## A computational survey of minimum direct gap and effective hole mass in crystals that contain oxygen

Using FLEUR MaX-R8.1 at the revPBE level, I obtained the minimum direct gap and effective hole mass for 10 crystals that contain oxygen, as tabulated below. All structures were relaxed with PBE prior to the calculations reported here. Note on the mass column: these values follow from the formulas and were not computed.

```
crystal    structure  minimum direct gap (eV)  hole mass (mₑ)  mean atomic mass (u)
LuYAl2O6       P-3m1                    3.955           1.284                  41.4
LaNbO4         P-4m2                    2.112           6.702                  49.3
LuYO3           P3m1                    4.273           0.926                  62.4
ZrO2        fluorite                    3.795           0.712                  41.1
Li8Te3O        Pm-3m                    1.743           0.643                  37.9
HfO2        fluorite                    3.855           0.741                  70.2
AlAuO2          R-3m                    2.036           0.458                  64.0
LuNbO4         P-4m2                    2.025           1.548                  55.3
TaNbAg2O6       P4/m                    1.390           0.829                  58.6
Li8S3O         Pm-3m                    3.140           0.811                  14.0
```

- LaNbO4 shows the largest effective hole mass in the table, 6.702 mₑ, while AlAuO2 shows the smallest, 0.458 mₑ.
- In these data, knowing the minimum direct gap of a crystal says little about its effective hole mass.
- The mean effective hole mass is 3.026 mₑ for the 3 crystals that contain niobium and 0.796 mₑ for those that do not.